Calculations with PBE in the unnamed plane-wave code provided the maximum atomic spin moment, mean nearest-neighbour distance, surface energy and work function of 8 films with (001) faces that contain nickel, which are presented in the following table.

```
crystal	crystal structure	film	max. spin moment of an atom (μB)	mean nearest-neighbour distance (Å)	surface energy (J/m²)	work function (eV)
Cr2NiTe4(001)	C2/m	11.9 Å	3.1	2.62	0.844	4.616
FeNi(001)	Cccm	8.7 Å	2.9	2.43	2.254	4.267
Fe3Ni2(001)	C2/m	5.5 Å	2.8	2.43	2.297	4.589
Fe3Ni4(001)	C2/m	17.4 Å	2.7	2.46	2.108	4.572
FeNi2(001)	I4/mmm	10.6 Å	2.7	2.47	2.101	4.524
Ni3Pt2(001)	C2/m	8.4 Å	0.8	2.52	2.091	4.811
Ni3Pt(001)	C2/m	8.5 Å	0.8	2.53	1.774	5.231
Ni(001)	fcc	10.6 Å	0.8	2.46	2.248	4.920
```

In the majority of cases, the crystals of higher surface energy are those of smaller mean nearest-neighbour distance.